## Calculated formation energy, density of states near the Fermi level and volume per atom for crystals that contain tantalum

Let's look at 13 crystals that contain tantalum. We use VASP 6.6.1 with PBE+D3(BJ) to calculate their formation energy, density of states near the Fermi level and volume per atom, and the table sums them up. Unlike the other columns, the mean atomic mass follows from the formula rather than from the calculations.

| crystal | formation energy (eV/atom) | mean atomic mass (u) | DOS within 0.2 eV of the Fermi level (states/eV per atom) | volume per atom (Å³) |
|---|---|---|---|---|
| ZrTaS4 (P-6m2) | −1.2867 | 66.7 | 0.44 | 20.1 |
| TaMoS4 (Pm) | −1.0819 | 67.5 | 0.44 | 17.8 |
| TaNbSeS3 (P3m1) | −1.0821 | 74.8 | 0.82 | 19.4 |
| TaS2 (fluorite) | −0.6232 | 81.7 | 1.34 | 17.8 |
| TaWS4 (R3m) | −1.0457 | 82.2 | 0.38 | 17.9 |
| TaWS4 (P2/m) | −0.9003 | 82.2 | 0.49 | 17.8 |
| Ta2PbS6 (C2/m) | −0.8680 | 84.6 | 0.24 | 19.8 |
| TaPtSe2S2 (P-3m1) | −0.6162 | 99.7 | 0.34 | 19.7 |
| TaBiSe2S2 (P3m1) | −0.4194 | 102.0 | 0.71 | 22.4 |
| TaSbF (P3m1) | −0.8490 | 107.2 | 0.37 | 18.4 |
| TaSbCl (P3m1) | −0.4075 | 112.7 | 0.43 | 21.5 |
| HfTaVTe6 (P3m1) | −0.4556 | 130.7 | 0.61 | 25.8 |
| TaPtTe4 (C2/m) | −0.2041 | 147.7 | 0.61 | 26.1 |

Of all these crystals, ZrTaS4 shows the lowest formation energy at −1.2867 eV/atom, while TaPtTe4 reaches −0.2041 eV/atom, the highest formation energy here. When the mean atomic mass goes up, the formation energy mostly goes up with it.

Ta2PbS6 breaks this: its mean atomic mass is 84.6 u against 81.7 u for TaS2, so it has the higher mean atomic mass, yet its formation energy of −0.8680 eV/atom is lower than the −0.6232 eV/atom of TaS2. The same thing happens with TaSbF and TaPtSe2S2. Going from TaPtSe2S2 to TaSbF, the mean atomic mass rises from 99.7 u to 107.2 u, and still the formation energy of TaSbF, at −0.8490 eV/atom, is lower than the −0.6162 eV/atom of TaPtSe2S2. The 9 crystals that contain sulfur have a mean formation energy of −0.8804 eV/atom, and the others have one of −0.4790 eV/atom.